### Volume per atom, band gap, effective electron mass and formation energy of crystals of space group I-4 that contain oxygen

We calculated the volume per atom, band gap, effective electron mass and formation energy of 16 crystals of space group I-4 that contain oxygen with PBEsol in VASP, and the results are listed below.

```
crystal     volume per atom (Å³)  band gap (eV)  electron mass (mₑ)  formation energy (eV/atom)
ZrHf2TiO8                  10.74            3.4                2.90                     −3.4938
Hf2TaAlO8                  10.34            3.4                1.27                     −3.3122
ZrHfNbAlO8                 10.43            3.0                1.33                     −3.2517
YScNb2O8                   11.43            3.5                3.68                     −3.2207
Zr2HfSnO8                  11.18            3.7                0.90                     −3.0975
BaSrHfSnO6                 13.81            4.0                0.37                     −2.9213
YV2AlO8                    10.40            2.0                3.14                     −2.7301
Mg4SiSnO8                  12.50            2.8                0.37                     −2.5092
BaTiSnPbO6                 13.01            2.9                0.48                     −2.3747
SrMo2PbO8                  14.56            2.9                1.65                     −2.2649
Ba2WTeO8                   16.54            3.0                0.96                     −2.2584
BaCdW2O8                   14.47            2.7                0.82                     −2.2190
SnSiO4                     17.87            3.3                0.60                     −2.1103
VBi2PO8                    12.14            2.2                2.15                     −2.0234
Cd4SiSnO8                  14.64            1.0                0.22                     −1.5317
AgAuRe2O8                  13.48            1.1                0.77                     −1.0573
```

Looking down the band gap column, the largest value belongs to BaSrHfSnO6 (4.0 eV) and the smallest to Cd4SiSnO8 (1.0 eV). The band gap and the formation energy mostly pull in opposite directions here: a larger band gap usually comes with a lower formation energy. Not all crystals follow this pattern. The band gap is larger for SnSiO4 (3.3 eV) than for YV2AlO8 (2.0 eV), whereas the formation energy of SnSiO4 (−2.1103 eV/atom) is higher than that of YV2AlO8 (−2.7301 eV/atom). BaSrHfSnO6 and ZrHf2TiO8 also go against the trend: BaSrHfSnO6 has the larger band gap (4.0 eV against 3.4 eV), yet its formation energy of −2.9213 eV/atom is higher than the −3.4938 eV/atom of ZrHf2TiO8. The mean band gap is 3.5 eV among the 5 crystals that contain hafnium, compared with 2.5 eV among the rest.